Table of volume per atom and minimum direct gap across crystals that contain aluminium

For 7 crystals that contain aluminium we calculated the volume per atom and minimum direct gap with SCAN, using VASP 6.6.1. The results are collected in the table below.

\begin{tabular}{lrr}
\hline
crystal & volume per atom (Å³) & minimum direct gap (eV) \\
\hline
AlN (NiAs type) & 8.4 & 5.987 \\
ScAl2GaN4 (P4/mmm) & 9.4 & 1.221 \\
BaLaTiAlO6 (F-43m) & 11.8 & 3.246 \\
YAlIn2O6 (R3) & 12.0 & 3.034 \\
AlIn2N3 (I-4m2) & 13.6 & 0.828 \\
AlIn3N4 (P3m1) & 14.2 & 0.529 \\
Al3BSb4 (P-4m2) & 26.4 & 0.337 \\
\hline
\end{tabular}

Of the crystals listed, Al3BSb4 has the largest volume per atom (26.4 Å³) and AlN has the smallest volume per atom (8.4 Å³). The table shows an inverse tendency between volume per atom and minimum direct gap. A larger volume per atom mostly comes with a smaller minimum direct gap. When BaLaTiAlO6 and ScAl2GaN4 are compared, the tendency is reversed: BaLaTiAlO6 has the larger volume per atom, 11.8 Å³ against 9.4 Å³, yet its minimum direct gap is larger, 3.246 eV against 1.221 eV.